This table gives the formation energy, Young's modulus and bulk modulus of 14 crystals of four elements. The values come from SevenNet-0 calculations run in SevenNet 0.13.0.

```
crystal	structure	formation energy (eV/atom)	Young's modulus (GPa)	bulk modulus (GPa)
KBa4Bi3O	I4/mcm	-1.281	30.52	23
AlGa3In2Sb6	P3m1	-0.128	36.54	40
CdSn2Te2Se	P3m1	-0.369	38.63	43
CaMgAsCl	Pmm2	-1.288	40.72	38
AlGaSbP	P3m1	-0.304	57.63	61
Ca3Ag3AsP2	P-6	-0.757	61.52	64
Al3BSb2As2	Pmm2	-0.085	68.76	67
La2LuY3O9	P3m1	-3.495	73.72	129
Ni7PtSiGe7	Cm	-0.351	81.38	138
Sc2Ta2AgAu	Cm	-0.215	82.35	117
ScMn3Fe3Sn6	P6mm	-0.149	95.90	94
Ti6GaBSb	P-6	-0.563	115.09	135
TiMoSi2Ge2	F222	-0.426	123.54	159
Ti3Co2NiGe3	Amm2	-0.671	125.97	159
```

The formation energy varies without a clear pattern when the crystals are compared by Young's modulus. Among these crystals, the formation energy is highest for Al3BSb2As2 (-0.085 eV/atom). It is lowest for La2LuY3O9 (-3.495 eV/atom).